### Calculated volume per atom and maximum atomic spin moment of crystals of space group P-62m

We calculate the volume per atom and maximum atomic spin moment of 8 crystals of space group P-62m. We use PBE and run the calculations in VASP. The table below shows the results. Volumes from PBE are usually slightly larger than measured, and densities are therefore slightly too low.

| crystal | volume per atom (Å³) | max. spin moment of an atom (μB) |
|---|---|---|
| Mn4BAs2 | 12.5 | 2.8 |
| Zr3Mn3SiGe2 | 16.4 | 2.7 |
| TaFePt | 15.2 | 2.4 |
| Fe2P | 11.1 | 2.2 |
| TiFeAs | 13.8 | 1.4 |
| TaCrCo2B2 | 10.1 | 1.0 |
| LaIn2Ni3 | 18.4 | 0.0 |
| Mg3Zn9CoSi5 | 15.7 | 0.0 |

We find no clear link between the maximum atomic spin moment and the volume per atom in these crystals.